Films that contain oxygen: electron affinity, ionisation energy and band gap

This table covers 7 films that contain oxygen. Their electron affinity, ionisation energy and band gap were calculated in GPAW at the PBEsol+D3 level. The structures had been relaxed beforehand with r2SCAN.

<table>
<tr><th>crystal</th><th>crystal structure</th><th>film</th><th>electron affinity (eV)</th><th>ionisation energy (eV)</th><th>band gap (eV)</th></tr>
<tr><td>SiGeO4(100)</td><td>Cmmm</td><td>15.2 Å</td><td>5.12</td><td>7.97</td><td>2.85</td></tr>
<tr><td>SnO2(0001)</td><td>P3_221</td><td>10.4 Å</td><td>5.55</td><td>7.34</td><td>1.79</td></tr>
<tr><td>SiO2(001)</td><td>rutile</td><td>9.4 Å</td><td>4.16</td><td>6.55</td><td>2.39</td></tr>
<tr><td>Ga2O3(0001)</td><td>R-3c</td><td>4.5 Å</td><td>3.74</td><td>6.09</td><td>2.36</td></tr>
<tr><td>Li2SiO3(110)</td><td>Cmc2_1</td><td>4.7 Å</td><td>1.63</td><td>5.57</td><td>3.93</td></tr>
<tr><td>GaAgO2(11-20)</td><td>R-3m</td><td>9.0 Å</td><td>4.57</td><td>5.26</td><td>0.69</td></tr>
<tr><td>MgSiO3(0001)</td><td>R-3</td><td>9.1 Å</td><td>0.83</td><td>4.95</td><td>4.12</td></tr>
</table>

- As the ionisation energy rises, the electron affinity mostly rises too, though not in every case.
- Compare Ga2O3(0001) and GaAgO2(11-20): Ga2O3(0001) has the higher ionisation energy, 6.09 eV against 5.26 eV, yet its electron affinity of 3.74 eV is smaller than the 4.57 eV found for GaAgO2(11-20).
- The highest ionisation energy in the table belongs to SiGeO4(100) (7.97 eV), the lowest to MgSiO3(0001) (4.95 eV).